Calculated minimum direct gap and density for crystals that contain tin

For 13 crystals that contain tin, the minimum direct gap and density were calculated with PBEsol using VASP, and the results are given below. Unlike the other columns, the mean atomic mass was obtained from the formula alone.

```
crystal,structure,minimum direct gap (eV),mean atomic mass (u),density (g/cm³)
K2SnBr6,P2_1/c,1.7,75.15,3.84
CsKSn2Br6,P4/mmm,0.2,88.89,3.84
Li2Sn2O5,Ccc2,1.9,36.81,4.05
Cs2SnI3Br3,Fmm2,0.3,111.66,4.70
Li2SnPbTe4,I-4,0.8,106.27,4.97
SnF2,P2_12_12_1,3.7,52.24,5.06
Ag3SnP7,P2_1/m,0.6,59.92,5.11
CdSnS2,R-3m,0.6,73.81,5.62
ZnSnO2,I4mm,1.3,54.02,5.63
Cd2SnO4,spinel,0.1,58.22,6.95
LiSn2BiO6,R3,2.7,54.93,7.24
BaTiSnPbO6,I-4,2.9,60.71,7.75
MoSn2,P6_222,0.3,111.12,9.63
```

Cs2SnI3Br3 and MoSn2 had nearly the same mean atomic mass (111.66 u and 111.12 u), but their density differed clearly (4.70 g/cm³ against 9.63 g/cm³). Comparing mean atomic mass with density for these crystals gave no clear tendency in either direction.